Table of density and volume per atom for elemental crystals

Below are the density and volume per atom of 13 elemental crystals. Each value was computed with RPBE in the unnamed code.

\begin{tabular}{lrr}
\hline
crystal & density (g/cm³) & volume per atom (Å³) \\
\hline
B (fcc) & 3.0 & 6.0 \\
C (Pm-3n) & 2.7 & 7.4 \\
Mn (Pm-3m) & 7.4 & 12.3 \\
Cu (fcc) & 8.5 & 12.4 \\
Si (hcp) & 3.2 & 14.6 \\
P (Pm-3n) & 3.4 & 14.9 \\
Ag (C2/c) & 9.6 & 18.7 \\
Ge (I4\_1/amd) & 6.1 & 19.8 \\
Sn (hcp) & 6.9 & 28.6 \\
Te (P6\_3/mmc) & 6.3 & 33.5 \\
Bi (R-3m) & 8.9 & 38.9 \\
Ba (Pm-3n) & 3.2 & 70.2 \\
Cs (Pm-3m) & 1.5 & 148.7 \\
\hline
\end{tabular}

No crystal in the table exceeds the volume per atom of Cs, which is 148.7 Å³, and none falls below that of B, which is 6.0 Å³. Knowing the volume per atom of a crystal in this table does not allow a useful estimate of its density. To obtain the density, divide the mean atomic mass by the volume per atom. If mass is given in u and volume in Å³, the factor 1.6605 converts the result to g/cm³.

Since RPBE usually overestimates volumes slightly, the densities obtained with it are slightly too low.